Values of density of states near the Fermi level and change in volume per atom for 9 point defects in crystals that contain magnesium are given below. They were computed with VASP 6.6.1 using LDA.

| crystal | crystal structure | defect | DOS within 0.4 eV of the Fermi level (states/eV per atom) | change in volume (%) |
|---|---|---|---|---|
| Mg3Zr3Tl2 | Amm2 | 8.33% Nb | 0.699 | -0.8 |
| BaMg14Ga | Amm2 | 7.14% Sn | 0.469 | 0.0 |
| MgAl2Ir | Heusler | Ni-doped, cell of 32 atoms | 0.302 | -1.3 |
| Mg2PtSi | P6_3/mmc | Cu-doped, cell of 32 atoms | 0.246 | -0.3 |
| Mg5Al3 | C2 | 20% Cd | 0.402 | -1.1 |
| Li4Mg3Cd | R-3m | 8.33% Au | 0.358 | -2.0 |
| MgHfP2 | R-3m | Ge-doped, cell of 28 atoms | 0.247 | 0.8 |
| MgAg2 | Immm | Li-doped, cell of 27 atoms | 0.266 | -0.6 |
| MgTiB4 | P6/mmm | 6.25% C | 0.190 | -1.2 |

The largest change in volume per atom in the table is that of Ge-doped MgHfP2 (0.8 %), the smallest that of Li4Mg3Cd with 8.33% Au (-2.0 %). Across the listed crystals, density of states near the Fermi level and change in volume per atom vary without a clear connection.